# Calculated density, volume per atom and formation energy, crystals of space group P4/mbm

The density, volume per atom and formation energy given here for 18 crystals of space group P4/mbm came from r2SCAN calculations run in the unnamed code. The column of mean atomic mass was derived from the chemical formula alone and was not calculated.

```json
[
  {"crystal": "MoTeO6", "density (g/cm³)": 5.16, "volume per atom (Å³)": 12.9, "formation energy (eV/atom)": -1.4152, "mean atomic mass (u)": 39.9},
  {"crystal": "BaSe3", "density (g/cm³)": 5.68, "volume per atom (Å³)": 27.3, "formation energy (eV/atom)": -1.1437, "mean atomic mass (u)": 93.6},
  {"crystal": "Ti2RuSi2", "density (g/cm³)": 5.79, "volume per atom (Å³)": 14.5, "formation energy (eV/atom)": -0.8351, "mean atomic mass (u)": 50.6},
  {"crystal": "Ti2PdSi2", "density (g/cm³)": 5.83, "volume per atom (Å³)": 14.7, "formation energy (eV/atom)": -0.8156, "mean atomic mass (u)": 51.7},
  {"crystal": "V3B2", "density (g/cm³)": 5.93, "volume per atom (Å³)": 9.8, "formation energy (eV/atom)": -0.7972, "mean atomic mass (u)": 34.9},
  {"crystal": "TiNb2Si2", "density (g/cm³)": 6.20, "volume per atom (Å³)": 15.5, "formation energy (eV/atom)": -0.8236, "mean atomic mass (u)": 58.0},
  {"crystal": "Zr2NbSi2", "density (g/cm³)": 6.20, "volume per atom (Å³)": 17.8, "formation energy (eV/atom)": -0.9164, "mean atomic mass (u)": 66.3},
  {"crystal": "LiRh2Si2", "density (g/cm³)": 6.68, "volume per atom (Å³)": 13.4, "formation energy (eV/atom)": -0.7863, "mean atomic mass (u)": 53.8},
  {"crystal": "MgHfO3", "density (g/cm³)": 6.81, "volume per atom (Å³)": 12.2, "formation energy (eV/atom)": -3.0693, "mean atomic mass (u)": 50.2},
  {"crystal": "Ti2In5", "density (g/cm³)": 7.40, "volume per atom (Å³)": 21.5, "formation energy (eV/atom)": -0.2420, "mean atomic mass (u)": 95.7},
  {"crystal": "La2Ni2Sn", "density (g/cm³)": 7.60, "volume per atom (Å³)": 22.5, "formation energy (eV/atom)": -0.5098, "mean atomic mass (u)": 102.8},
  {"crystal": "SrHfO3", "density (g/cm³)": 7.61, "volume per atom (Å³)": 13.7, "formation energy (eV/atom)": -3.6402, "mean atomic mass (u)": 62.8},
  {"crystal": "LiHg2Si2", "density (g/cm³)": 7.87, "volume per atom (Å³)": 19.6, "formation energy (eV/atom)": 0.2666, "mean atomic mass (u)": 92.9},
  {"crystal": "Zr2TaSi2", "density (g/cm³)": 7.91, "volume per atom (Å³)": 17.6, "formation energy (eV/atom)": -0.8866, "mean atomic mass (u)": 83.9},
  {"crystal": "Nb3C2", "density (g/cm³)": 8.29, "volume per atom (Å³)": 12.1, "formation energy (eV/atom)": -0.2868, "mean atomic mass (u)": 60.5},
  {"crystal": "Mo3B2", "density (g/cm³)": 9.05, "volume per atom (Å³)": 11.4, "formation energy (eV/atom)": -0.4007, "mean atomic mass (u)": 61.9},
  {"crystal": "Zr2TaGe2", "density (g/cm³)": 9.20, "volume per atom (Å³)": 18.4, "formation energy (eV/atom)": -0.7923, "mean atomic mass (u)": 101.7},
  {"crystal": "Hf2In5", "density (g/cm³)": 9.51, "volume per atom (Å³)": 23.2, "formation energy (eV/atom)": -0.2506, "mean atomic mass (u)": 133.0}
]
```

The largest volume per atom in the table belonged to BaSe3 (27.3 Å³), the smallest to V3B2 (9.8 Å³). Where the volume per atom was larger, the mean atomic mass was mostly higher too. Not every pair followed it. Ti2RuSi2 had a larger volume per atom than Mo3B2 (14.5 Å³ against 11.4 Å³), but a mean atomic mass of 50.6 u, which was lower than the 61.9 u of Mo3B2. The 3 crystals that contain oxygen had a mean volume per atom of 12.9 Å³, the others one of 17.3 Å³.